Crystals of three elements: elastic constant C33 and bulk modulus

16 crystals of three elements with their elastic constant C33 and bulk modulus, calculated with MACE-MPA-0 in MACE.

\begin{tabular}{lrr}
\hline
crystal & C33 (GPa) & bulk modulus (GPa) \\
\hline
Ta2VN3 (P3) & 471 & 283.1 \\
TaNb2W2 (I4/mmm) & 426 & 251.6 \\
Zr2SiN3 (P-3m1) & 417 & 242.6 \\
NiPtRu2 (P4mm) & 310 & 229.2 \\
TiCo2W (P4/mmm) & 261 & 220.6 \\
FeCoNi6 (P4/mmm) & 315 & 214.9 \\
TiNbCo6 (P4/mmm) & 274 & 206.1 \\
Mn2Co3Pd3 (P-4m2) & 223 & 157.4 \\
Al2CuRh2 (P3m1) & 258 & 142.7 \\
AlFe3N4 (R3m) & 166 & 116.5 \\
CrPtSb2 (P-3m1) & 163 & 86.9 \\
SbBrO2 (P4/mmm) & 114 & 75.9 \\
GaAlAs2 (P3m1) & 149 & 75.2 \\
Cu3AuSn4 (P-3m1) & 122 & 71.3 \\
MgHgS2 (P3m1) & 83 & 50.6 \\
BaMg2Sb2 (P-3m1) & 57 & 38.8 \\
\hline
\end{tabular}

- Ta2VN3 has the highest bulk modulus (283.1 GPa), and BaMg2Sb2 has the lowest bulk modulus (38.8 GPa).
- Mostly, a crystal with a higher elastic constant C33 also has a higher bulk modulus.
- An exception is FeCoNi6: its elastic constant C33 is higher than that of NiPtRu2 (315 GPa against 310 GPa), yet its bulk modulus is lower (214.9 GPa against 229.2 GPa).
- 3 crystals contain antimony. Their mean bulk modulus is 67.2 GPa, that of the others 174.0 GPa.